Crystals that contain bismuth: calculated minimum optical phonon frequency, maximum zone-centre phonon frequency without LO shift and density

We calculated the minimum optical phonon frequency, maximum zone-centre phonon frequency without LO shift and density for 9 crystals that contain bismuth and collected the results in the table below. The method was MACE-MPA-0+D3(BJ), and the program was MACE. Note for beginners: the mean atomic mass was obtained from the chemical formula alone, not from the calculations.

| crystal | min. optical phonon at Γ (cm⁻¹) | max. phonon at Γ, no LO shift (cm⁻¹) | mean atomic mass (u) | density (g/cm³) |
|---|---|---|---|---|
| BiSb3Te5Se (R3m) | 24 | 181 | 129 | 6.9 |
| Y2Bi2Te3Se3 (Cm) | 36 | 202 | 122 | 6.6 |
| Bi2Sb2Te5S (Pm) | 42 | 210 | 133 | 7.0 |
| Bi4S3O3 (C2) | 23 | 391 | 98 | 8.1 |
| LiBiO2 (P4mm) | 207 | 492 | 62 | 7.2 |
| ScPb2BiO6 (Pmm2) | −72 | 616 | 76 | 8.5 |
| ScPb2BiO6 (P4/mmm) | −111 | 653 | 76 | 8.7 |
| AlBiO3 (R-3) | 102 | 662 | 57 | 6.8 |
| LuAl2BiO6 (P4/mmm) | −257 | 789 | 53 | 8.7 |

Of all the crystals, LuAl2BiO6 had the highest maximum zone-centre phonon frequency without LO shift (789 cm⁻¹), while BiSb3Te5Se had the lowest (181 cm⁻¹). Next we compared the mean atomic mass with the maximum zone-centre phonon frequency without LO shift. Crystals with a higher mean atomic mass mostly had a lower maximum zone-centre phonon frequency without LO shift, though not in every case.

The trend breaks for ScPb2BiO6 (P4/mmm) and LiBiO2. Although the mean atomic mass of ScPb2BiO6 (P4/mmm) is higher (76 u, compared with 62 u for LiBiO2), the maximum zone-centre phonon frequency without LO shift of ScPb2BiO6 (P4/mmm) is higher (653 cm⁻¹, compared with 492 cm⁻¹). Among the crystals, 3 contain tellurium. Their mean maximum zone-centre phonon frequency without LO shift was 198 cm⁻¹, while the others had a mean maximum zone-centre phonon frequency without LO shift of 600 cm⁻¹.

The table showed phonon frequencies, and a few of them were negative. A negative value here was the usual way to write an imaginary frequency, and it meant that this form of the structure was not stable.